Data for crystals of two elements: effective hole mass, band gap and effective electron mass

This table holds calculated effective hole mass, band gap and effective electron mass for 12 crystals of two elements. I ran the calculations in GPAW at the GLLB-SC level. Before the calculations, the crystal structures had been relaxed with r2SCAN. The mean atomic mass in the table is not a calculated result. It follows from the formula.

| crystal | hole mass (mₑ) | band gap (eV) | mean atomic mass (u) | electron mass (mₑ) |
|---|---|---|---|---|
| PbTe (P6_3/mmc) | 0.254 | 2.021 | 167.40 | 0.187 |
| CsAu (CsCl type) | 0.327 | 3.033 | 164.94 | 0.307 |
| InBr (Cmcm) | 0.354 | 1.871 | 97.36 | 0.262 |
| B6Sb (R-3m) | 0.514 | 2.917 | 26.66 | 0.216 |
| Cu2O (Pn-3m) | 0.664 | 1.089 | 47.70 | 0.759 |
| SrSe2 (I4/mmm) | 0.844 | 1.649 | 81.85 | 0.508 |
| LiBr (rock salt) | 0.965 | 8.416 | 43.42 | 0.371 |
| SrS2 (I4/mmm) | 1.069 | 3.096 | 50.58 | 0.961 |
| HgS (P3_221) | 1.330 | 2.765 | 116.33 | 0.609 |
| Hf3N4 (I-43d) | 1.401 | 3.699 | 84.50 | 0.601 |
| Y2O3 (P2_1/m) | 1.509 | 5.861 | 45.16 | 0.956 |
| Cs2S3 (Cmc2_1) | 4.991 | 3.007 | 72.40 | 0.784 |

Crystals with a larger effective hole mass mostly have a larger effective electron mass as well. One deviation concerns B6Sb and CsAu: with 0.514 mₑ against 0.327 mₑ, B6Sb has the larger effective hole mass, yet its effective electron mass, 0.216 mₑ, is smaller than the 0.307 mₑ of CsAu. Averaged over the 3 crystals that contain sulfur, the effective electron mass is 0.785 mₑ. For the rest it is 0.463 mₑ.